Gap between filled and empty levels and defect formation energy of point defects in crystals that contain lithium

The table lists gap between filled and empty levels and defect formation energy for 8 point defects in crystals that contain lithium. All values were calculated with PBE in Quantum ESPRESSO.

\begin{tabular}{lrrrr}
\hline
crystal & crystal structure & defect & gap between filled and empty levels (eV) & defect formation energy (eV) \\
\hline
LiCrSeS & R3m & Li interstitial, cell of 29 atoms & 0.00 & -0.1 \\
Li3Be4AgP4 & I4mm & Be-on-P antisite (site 3 of 3), cell of 24 atoms & 0.00 & 2.6 \\
LiInTe2 & P3m1 & In vacancy, cell of 35 atoms & 0.00 & 1.9 \\
LiBeAs & P4/nmm & As vacancy, cell of 47 atoms & 0.00 & 3.4 \\
Li2NbCo3O8 & P6\_3mc & O vacancy (site 4 of 4), cell of 27 atoms & 0.06 & 4.0 \\
LiHO & – & Li vacancy, sheet, cell of 23 atoms & 0.49 & 4.9 \\
LiYO2 & P2\_1/c & O vacancy (4-fold site), cell of 31 atoms & 1.35 & 6.4 \\
Li3VO4 & Pmn2\_1 & Li-on-V antisite, cell of 32 atoms & 2.32 & 10.2 \\
\hline
\end{tabular}

Crystals with a larger gap between filled and empty levels mostly have a higher defect formation energy as well.

Each defect is neutral, and atoms added or removed are exchanged with the pure elements.